**Calculated densities of states near the Fermi level for crystals of space group C2/m**

This table collects calculated densities of states near the Fermi level for 11 crystals of space group C2/m. The method throughout is PBE, and the program is CP2K 2026.2. Before these calculations, the structures had been relaxed with another method, PBEsol. The mean atomic mass is given from the formula of each crystal. No calculation of the structure enters it.

| crystal | mean atomic mass (u) | DOS within 0.2 eV of the Fermi level (states/eV per atom) |
|---|---|---|
| WP2 | 81.93 | 0.275 |
| BaNi2GeAs | 80.45 | 0.650 |
| TaNbAl6 | 54.47 | 0.139 |
| Pt4SiGe | 146.84 | 0.252 |
| WMo2 | 125.25 | 0.543 |
| Al5Fe2Ni3 | 42.27 | 0.489 |
| SrZrCo4Ge4 | 70.51 | 0.654 |
| Ta2Co3RhRu2 | 105.47 | 0.975 |
| TaWC2 | 97.20 | 0.336 |
| Zr4CN3 | 52.37 | 0.277 |
| Ta6O | 157.39 | 0.520 |

Sorting the table by the density of states near the Fermi level leaves the mean atomic mass without any clear pattern. Of the crystals listed, Ta2Co3RhRu2 has the highest density of states near the Fermi level, at 0.975 states/eV per atom, and TaNbAl6 has the lowest density of states near the Fermi level, at 0.139 states/eV per atom.

Calculations of this kind do not show whether all of these crystals can be made. Some of them exist only on paper.